Survey of density of states near the Fermi level and mean nearest-neighbour distance across films that contain tantalum

Listed below are 8 films that contain tantalum together with their density of states near the Fermi level and mean nearest-neighbour distance, each obtained from a PBEsol calculation in VASP.

| crystal | crystal structure | film | DOS within 0.2 eV of the Fermi level (states/eV per atom) | mean nearest-neighbour distance (Å) |
|---|---|---|---|---|
| TaVC2(110) | P4/mmm | 10.8 Å | 0.52 | 2.0890 |
| TaMoSi2GeC(100) | – | 8 Å, C at the surface | 0.52 | 2.2382 |
| Ta4VC5(010) | Immm | 4.4 Å | 0.40 | 2.1114 |
| TaCo2(10-10) | P6_3/mmc | 8.1 Å | 1.41 | 2.4070 |
| TaNb3N4(11-20) | P-6m2 | 5.9 Å | 0.67 | 2.0595 |
| Ta2GaC(10-10) | – | 8 Å, Ga at the surface | 0.59 | 2.2757 |
| Ta3V2C5(001) | – | 11 Å, V at the surface | 0.44 | 2.0993 |
| Ta2Pt6Si3Ge(100) | – | 7 Å, Ta at the surface | 0.45 | 2.4776 |

The density of states near the Fermi level and the mean nearest-neighbour distance do not appear to be related in any consistent way here.